For 6 crystals of space group Cm that contain nitrogen, the effective electron mass and density were obtained from PBE calculations carried out with Quantum ESPRESSO, and the results are collected in the following table. Unlike the other columns, the mean atomic mass is determined by the formula alone and was not calculated.

| crystal | electron mass (mₑ) | mean atomic mass (u) | density (g/cm³) |
|---|---|---|---|
| ScAlN2 | 1.2 | 24.99 | 3.376 |
| NaSiGeN3 | 0.4 | 27.62 | 3.929 |
| GaAlN2 | 0.2 | 31.18 | 4.618 |
| ScGaN2 | 0.4 | 35.67 | 4.504 |
| ScInN2 | 0.3 | 46.95 | 5.132 |
| Ga2InN3 | 0.1 | 49.38 | 6.275 |

- The extremes of the density in this set are Ga2InN3, at 6.275 g/cm³, and ScAlN2, at 3.376 g/cm³, the former being the highest and the latter the lowest.
- As a rule, those crystals whose density is higher also have a mean atomic mass that is higher.
- Not every pair follows the trend. GaAlN2, whose density is higher than that of ScGaN2 (4.618 g/cm³ versus 4.504 g/cm³), has a mean atomic mass of 31.18 u, which is lower than the 35.67 u found for ScGaN2.
- Dividing the mean atomic mass, in u, by the volume per atom, in Å³, and multiplying by 1.6605 yields the density in g/cm³.
- Averaged over the 3 crystals that contain gallium, the density is 5.132 g/cm³. For the remaining crystals the average is 4.146 g/cm³.